The table lists gap between filled and empty levels and maximum atomic spin moment for 8 point defects in crystals that contain magnesium. All values were calculated with HSE06 in the unnamed code.

```
crystal,crystal structure,defect,gap between filled and empty levels (eV),max. spin moment of an atom (μB)
MgSe,zinc blende,"far pair of Mn dopants, cell of 54 atoms",3.266,4.563
Mg2V2O7,C2/m,"O vacancy (2-fold site), cell of 32 atoms",2.927,0.745
La2MgHfO6,P2_1/c,8.33% N,2.104,0.708
MgO,rock salt,3.7% Nb,2.066,1.682
MgMoO4,C2/m,"V-doped, cell of 24 atoms",1.808,0.484
MgHgS2,Cm,"Au-doped, cell of 32 atoms",0.885,0.286
Mg2AsN3,Cmc2_1,"S-doped, cell of 48 atoms",0.808,0.215
Mg2AlAgS4,I-42m,"Na-doped, cell of 40 atoms",0.094,0.070
```

In most cases, the crystal with the larger maximum atomic spin moment also has the larger gap between filled and empty levels. An exception: MgO with 3.7% Nb has a larger maximum atomic spin moment than the O vacancy in Mg2V2O7 (1.682 μB against 0.745 μB), yet its gap between filled and empty levels of 2.066 eV is smaller than the 2.927 eV of the O vacancy in Mg2V2O7. For MgSe (far pair of Mn dopants) the maximum atomic spin moment is 4.563 μB, the largest value here. For Na-doped Mg2AlAgS4 it is 0.070 μB, the smallest value.